Computed ionisation energy, electron affinity and minimum direct gap in films that contain calcium

The following 10 films that contain calcium are listed with their ionisation energy, electron affinity and minimum direct gap, as calculated with PBE in the program CP2K 2026.2. All structures used here had previously been relaxed with PBEsol.

```json
[
  {"crystal": "SrCaSi(010)", "crystal structure": "Pnma", "film": "9.8 Å", "ionisation energy (eV)": 2.746, "electron affinity (eV)": 2.401, "minimum direct gap (eV)": 0.383},
  {"crystal": "CaMgSi(010)", "crystal structure": "–", "film": "9 Å, Mg at the surface", "ionisation energy (eV)": 3.432, "electron affinity (eV)": 3.118, "minimum direct gap (eV)": 0.434},
  {"crystal": "CaCuP(11-20)", "crystal structure": "P6_3/mmc", "film": "6.0 Å", "ionisation energy (eV)": 4.155, "electron affinity (eV)": 3.634, "minimum direct gap (eV)": 0.525},
  {"crystal": "CaGe2(11-20)", "crystal structure": "P6_3mc", "film": "8.0 Å", "ionisation energy (eV)": 4.135, "electron affinity (eV)": 3.735, "minimum direct gap (eV)": 0.562},
  {"crystal": "SrCaO2(11-20)", "crystal structure": "P-6m2", "film": "3.4 Å", "ionisation energy (eV)": 1.720, "electron affinity (eV)": 0.867, "minimum direct gap (eV)": 0.995},
  {"crystal": "Ca2VN3(001)", "crystal structure": "C2/c", "film": "11.5 Å", "ionisation energy (eV)": 4.507, "electron affinity (eV)": 2.907, "minimum direct gap (eV)": 1.611},
  {"crystal": "CaAlInO4(11-20)", "crystal structure": "R3m", "film": "5.1 Å", "ionisation energy (eV)": 5.021, "electron affinity (eV)": 3.281, "minimum direct gap (eV)": 1.785},
  {"crystal": "CaC2(010)", "crystal structure": "C2/c", "film": "6.1 Å", "ionisation energy (eV)": 4.924, "electron affinity (eV)": 3.120, "minimum direct gap (eV)": 1.804},
  {"crystal": "CaV2O6(110)", "crystal structure": "C2/m", "film": "13.7 Å", "ionisation energy (eV)": 7.338, "electron affinity (eV)": 4.783, "minimum direct gap (eV)": 2.555},
  {"crystal": "CaH2(010)", "crystal structure": "Pnma", "film": "7.1 Å", "ionisation energy (eV)": 4.413, "electron affinity (eV)": 1.295, "minimum direct gap (eV)": 3.322}
]
```

There is a tendency for a larger minimum direct gap to go with a higher ionisation energy. CaH2(010) and CaAlInO4(11-20) go against this tendency. The minimum direct gap of CaH2(010) is larger (3.322 eV against 1.785 eV), while its ionisation energy is lower: 4.413 eV against 5.021 eV. Of the crystals in the table, CaH2(010) has the largest minimum direct gap at 3.322 eV, and SrCaSi(010) has the smallest, at 0.383 eV.